This table holds calculated values for 9 crystals of space group R-3m that contain sulfur. It gives their density, elastic constant C13, elastic constant C12 and maximum zone-centre phonon frequency without LO shift. MACE-MPA-0 in MACE 0.3.16 was used.

| crystal | density (g/cm³) | C13 (GPa) | C12 (GPa) | max. phonon at Γ, no LO shift (cm⁻¹) |
|---|---|---|---|---|
| NaPt2S3 | 6.728 | 26 | 38 | 323.27 |
| BePbS2 | 6.201 | 46 | 118 | 280.09 |
| In2TeS | 5.953 | 24 | 25 | 106.85 |
| Sn2Te3S | 5.728 | 15 | 21 | 219.20 |
| Ga2TeS | 5.508 | 48 | 52 | 152.70 |
| Li2Pd3SN8 | 5.373 | 62 | 81 | 520.62 |
| Sn2Se3S | 5.206 | 16 | 23 | 260.10 |
| MnNiS2 | 4.969 | 62 | 45 | 243.13 |
| SrMgS2 | 3.241 | 33 | 41 | 269.65 |

The elastic constant C13 and the elastic constant C12 tend to rise together. A higher elastic constant C13 mostly goes with a higher elastic constant C12. One exception is MnNiS2. It has a higher elastic constant C13 than BePbS2 (62 GPa against 46 GPa), but a lower elastic constant C12 (45 GPa against 118 GPa). The elastic constant C12 is highest for BePbS2 (118 GPa) and lowest for Sn2Te3S (21 GPa).